**Calculated values of change in volume per atom and distance to the site's neighbours across point defects in crystals that contain tungsten**

The table that follows reports the change in volume per atom and distance to the site's neighbours of 10 point defects in crystals that contain tungsten, each calculated with SevenNet-0 in SevenNet.

```
crystal   crystal structure                                               defect  change in volume (%)  mean distance to neighbours (Å)
TiWSi3C5               P3m1                            N-doped, cell of 40 atoms                -0.474                           1.9467
WMoC                  I-4m2                           Si-doped, cell of 30 atoms                 1.910                           2.3804
TaCo6W                P-6m2  8.33% Ni, +0.75% biaxial strain in the (0001) plane                 0.011                           2.5490
W2B                  I4/mcm                                               25% Mn                -5.189                           2.7317
W3MoSi8                Cmmm                           Ta-doped, cell of 36 atoms                 0.635                           2.6565
HfWCN                  P3m1                                                25% S                 5.867                           2.4379
W                       bcc                                             12.5% Mo                -0.238                           2.7605
WMo2              CdI2 type                           Cr-doped, cell of 27 atoms                -0.893                           2.6961
Nb2W2Mo              I4/mmm                                               10% Hf                 0.758                           2.8833
Hf4WC5                 R-3m                           Ti-doped, cell of 30 atoms                -1.107                           2.2512
```

Sorting the crystals by distance to the site's neighbours brings no visible order to their change in volume per atom. For the 4 crystals that contain carbon, the mean distance to the site's neighbours comes to 2.2540 Å, against 2.7128 Å for all others.